Here we collect 9 films that contain sulfur. For each one the table gives the minimum direct gap, ionisation energy and electron affinity, calculated with HSE06 using VASP 6.6.1. Before running these calculations, we relaxed all structures with PBEsol.

```
crystal           crystal structure                   film  minimum direct gap (eV)  ionisation energy (eV)  electron affinity (eV)
Zn3Hg2SeS4(010)                Imm2                  7.9 Å                     1.90                    5.85                     3.9
InS(001)                       Pnnm                  5.9 Å                     1.69                    5.89                     4.6
ZnSiCS(11-20)                   R3m                  9.9 Å                     2.10                    5.48                     3.6
PdSeS(010)                   P2_1/c                  5.7 Å                     1.54                    5.83                     4.5
SiSnSO3(010)                      –  9 Å, S at the surface                     2.29                    5.99                     3.8
CdPb3S4(11-20)                 R-3m                  6.1 Å                     1.01                    5.09                     4.2
GaCuSeS(010)                     Cc                  3.8 Å                     3.15                    6.34                     3.2
GeS2(110)                     I-42d                  5.9 Å                     3.07                    7.35                     4.3
MgHg2SeS2(11-20)               P3m1                  4.2 Å                     3.32                    6.61                     3.3
```

Crystals with a larger minimum direct gap tend to have a smaller electron affinity, though not in every case. Not every pair follows this. For InS(001) the minimum direct gap is 1.69 eV and the electron affinity is 4.6 eV. For CdPb3S4(11-20) they are 1.01 eV and 4.2 eV. So the larger minimum direct gap here comes with the larger electron affinity. Likewise, GeS2(110) and Zn3Hg2SeS4(010) do not follow the pattern. Although the minimum direct gap of GeS2(110) (3.07 eV) is larger than that of Zn3Hg2SeS4(010) (1.90 eV), the electron affinity of GeS2(110) (4.3 eV) is larger than that of Zn3Hg2SeS4(010) (3.9 eV). The largest electron affinity in the table belongs to InS(001) (4.6 eV). The smallest electron affinity belongs to GaCuSeS(010) (3.2 eV).